The table below gives calculated lattice parameter c and lattice parameter b for 13 crystals of space group P2/m that contain tin, obtained with PBEsol as implemented in SIESTA.

| crystal | c (Å) | b (Å) |
|---|---|---|
| Ni2CuPdSn4 | 6.9612 | 4.0204 |
| Ni2CuAuSn4 | 7.0409 | 4.0609 |
| Ni2CuAgSn4 | 7.0480 | 4.0388 |
| InAu2PdSn4 | 7.8119 | 4.3384 |
| Si3SnO8 | 8.8196 | 2.8400 |
| Si2GeSnO8 | 8.8684 | 2.9016 |
| Mg4SiSnO8 | 9.1640 | 2.9794 |
| GeSn3O8 | 9.4635 | 3.1928 |
| Zr2GeSnO8 | 9.5485 | 3.1742 |
| Cu4SiSnO8 | 9.6018 | 2.9274 |
| HfSn3O8 | 9.6246 | 3.2439 |
| Cd4SiSnO8 | 9.6354 | 3.0912 |
| Sn6Te5Se | 10.8628 | 4.4372 |

No consistent link between lattice parameter c and lattice parameter b is apparent in these data. At 10.8628 Å, the lattice parameter c of Sn6Te5Se is the largest in the table, whereas that of Ni2CuPdSn4, at 6.9612 Å, is the smallest.

The calculations say nothing about whether all of these crystals can be made. Some have only ever been proposed in theory.